**Crystals of space group P3m1: calculated band gaps**

For 8 crystals of space group P3m1, the band gaps were calculated with optB88-vdW using CP2K 2026.2, and the results are collected in the table below. All structures were first relaxed with PBE+D3(BJ) and then used unchanged in the calculations. The calculations do not produce the mean atomic mass, which is determined by the formula of each crystal.

```
crystal     mean atomic mass (u)  band gap (eV)
In4SeS3                    79.30            0.6
WMoSe2S2                   83.64            0.3
Ti4Se3S5                   49.06            0.0
Li2Ga2Se3S                 52.79            0.0
ZrReMo2S8                  60.48            0.0
Ga4SeS3                    56.76            1.2
Al4SeS3                    35.38            1.4
W2Te3Se                   138.24            0.6
```

A steady fall in the band gap is seen when a single element is taken down its group: Al4SeS3 1.4 eV, Ga4SeS3 1.2 eV, In4SeS3 0.6 eV. Within this set, knowing the band gap of a crystal says little about its mean atomic mass.

These results say nothing about whether every crystal listed can actually be made. Some are known only as calculated structures.